**Minimum optical phonon frequency, maximum zone-centre phonon frequency without LO shift and shear modulus of crystals of three elements**

The table below lists minimum optical phonon frequency, maximum zone-centre phonon frequency without LO shift and shear modulus for 11 crystals of three elements. All values are calculated, using PET-MAD-S 1.6+D3(BJ) in UPET 0.3.1.

| crystal | structure | min. optical phonon at Γ (cm⁻¹) | max. phonon at Γ, no LO shift (cm⁻¹) | shear modulus (GPa) |
|---|---|---|---|---|
| Bi5SbTe6 | P3m1 | 16 | 161.52 | 15.89 |
| TiSnSe4 | P3m1 | 21 | 298.46 | 19.52 |
| Cs2HgTe2 | Pbam | 22 | 211.64 | 4.84 |
| AlIn7S8 | Cm | 23 | 401.05 | 17.56 |
| In6BAs7 | R3m | 25 | 621.85 | 24.29 |
| BiSbBr6 | C2 | 34 | 182.95 | 7.08 |
| Al2InSb3 | I-4m2 | 45 | 327.06 | 23.84 |
| Zn2TeSe | P3m1 | 50 | 213.75 | 26.09 |
| GaRu2P | P2_1 | 123 | 454.49 | 77.65 |
| ScInN2 | I4_1/amd | 152 | 516.50 | 123.71 |
| YSc5N6 | C2/m | 165 | 671.54 | 160.63 |

Crystals with a higher minimum optical phonon frequency mostly have a higher shear modulus as well. It's a tendency, not a rule. BiSbBr6 and TiSnSe4 go against this. BiSbBr6 has the higher minimum optical phonon frequency of the two (34 cm⁻¹ against 21 cm⁻¹), but its shear modulus is lower: 7.08 GPa against 19.52 GPa.

Likewise for Cs2HgTe2 and Bi5SbTe6. For Cs2HgTe2 the minimum optical phonon frequency is 22 cm⁻¹, for Bi5SbTe6 it is 16 cm⁻¹. So Cs2HgTe2 has the higher minimum optical phonon frequency. But the shear modulus of Cs2HgTe2 (4.84 GPa) is lower than that of Bi5SbTe6 (15.89 GPa). YSc5N6 has the highest shear modulus, at 160.63 GPa. Cs2HgTe2 has the lowest, at 4.84 GPa.